The transverse speed of sound, longitudinal speed of sound and mean nearest-neighbour distance of crystals of space group Pmmm

For 8 crystals of space group Pmmm, the following table gives the transverse speed of sound, longitudinal speed of sound and mean nearest-neighbour distance as calculated with PET-MAD-S 1.6 in UPET.

| crystal | transverse speed of sound (km/s) | longitudinal speed of sound (km/s) | mean nearest-neighbour distance (Å) |
|---|---|---|---|
| W3GeO8 | 3.8 | 6.848 | 1.933 |
| Ta3MoC4 | 3.2 | 5.873 | 2.205 |
| NbVSi2 | 3.4 | 6.509 | 2.538 |
| TiVSi2 | 3.8 | 7.129 | 2.558 |
| HfVSi2 | 2.7 | 5.251 | 2.618 |
| ZrVSi2 | 3.4 | 6.321 | 2.653 |
| Ti2AlGa | 3.7 | 6.316 | 2.784 |
| HfZnCdPd | 1.8 | 3.885 | 2.819 |

In most cases, a crystal with a higher transverse speed of sound also has a higher longitudinal speed of sound. Compared with NbVSi2, Ti2AlGa has a higher transverse speed of sound, 3.7 km/s against 3.4 km/s, but a longitudinal speed of sound that is lower, 6.316 km/s against 6.509 km/s. The transverse speed of sound decreases steadily along TiVSi2 3.8 km/s, ZrVSi2 3.4 km/s, HfVSi2 2.7 km/s, where one element moves down its group of the periodic table.